The table lists the minimum direct gap and effective electron mass of 12 crystals of three elements. All values were calculated with TPSS in VASP. The structures come from an earlier relaxation with PBEsol.

| crystal | minimum direct gap (eV) | electron mass (mₑ) |
|---|---|---|
| LuPO4 (P6_222) | 5.6 | 0.47 |
| ScAl3O6 (R3) | 5.4 | 2.48 |
| NaClO3 (P2_1/m) | 5.4 | 2.40 |
| Cs4ZnCl6 (Im-3m) | 4.5 | 0.52 |
| Si3SnO8 (P3) | 3.7 | 0.76 |
| GeSO3 (P2_1/m) | 3.4 | 0.75 |
| ScTaO4 (Pc) | 3.2 | 1.24 |
| ScInO3 (R3c) | 3.0 | 0.38 |
| Si4SnC5 (P3m1) | 2.5 | 0.40 |
| Al3As2P (P3m1) | 2.5 | 0.32 |
| Ge3SnS4 (Cm) | 0.9 | 0.19 |
| GaB3P4 (P-43m) | 0.4 | 0.24 |

- ScAl3O6 has the largest effective electron mass in the table, at 2.48 mₑ. Ge3SnS4 has the smallest effective electron mass, at 0.19 mₑ.
- On the whole, the effective electron mass and the minimum direct gap rise together, though not in every case.
- ScTaO4 and LuPO4 go against this. ScTaO4 has the larger effective electron mass (1.24 mₑ against 0.47 mₑ), yet its minimum direct gap is smaller (3.2 eV against 5.6 eV).
- Averaged over the 7 crystals that contain oxygen, the effective electron mass is 1.21 mₑ. For the others it is 0.33 mₑ.